Listed below are 12 point defects in crystals that contain oxygen together with their outward shift of the neighbours and gap between filled and empty levels, as obtained from calculations with LDA in VASP.

```
crystal       crystal structure                                               defect  mean outward shift of neighbours (Å)  gap between filled and empty levels (eV)
MgO                    P4_2/mnm                         Mg vacancy, cell of 31 atoms                                 0.230                                      0.00
Ga3PO7                      R3m                         Ga vacancy, cell of 32 atoms                                 0.057                                      0.00
ScZnGaO4                    R3m  O vacancy (next to 1 Ga and 3 Sc), cell of 27 atoms                                −0.134                                      2.02
Ta2O5                        Cm           O vacancy (site 8 of 11), cell of 41 atoms                                −0.040                                      1.35
NaIO4                    I4_1/a                         Na vacancy, cell of 23 atoms                                 0.021                                      0.00
Ba2SrTi3O9                 P4mm            O vacancy (site 6 of 6), cell of 29 atoms                                 0.173                                      0.00
CsAlO2                    Fd-3m                         Cs vacancy, cell of 31 atoms                                −0.079                                      0.00
Li2TaSbO6                    R3                         Sb vacancy, cell of 39 atoms                                 0.222                                      0.00
Mg2TiGeO6                    R3           Mg vacancy (site 1 of 2), cell of 39 atoms                                 0.097                                      0.00
Ba2Sr2RuMoO8               Amm2            O vacancy (site 5 of 5), cell of 27 atoms                                −0.106                                      0.12
Mg3Zn2CdO6                 P3m1  O vacancy (next to 1 Mg and 3 Zn), cell of 35 atoms                                −0.124                                      0.59
ScZnAlO4                   Imma                  Al-on-Sc antisite, cell of 28 atoms                                −0.133                                      3.48
```

As a rule, though not without exceptions, a larger outward shift of the neighbours is accompanied by a smaller gap between filled and empty levels. The trend does not hold for all pairs. The outward shift of the neighbours of the O vacancy in Ta2O5 is larger than that of the O vacancy in Ba2Sr2RuMoO8 (−0.040 Å against −0.106 Å), but its gap between filled and empty levels is larger (1.35 eV against 0.12 eV). With an outward shift of the neighbours of −0.134 Å, the O vacancy in ScZnGaO4 is nearly matched by the Al-on-Sc antisite in ScZnAlO4 (−0.133 Å) in this respect, yet the gap between filled and empty levels differs markedly, being 2.02 eV for the O vacancy in ScZnGaO4 and 3.48 eV for the Al-on-Sc antisite in ScZnAlO4.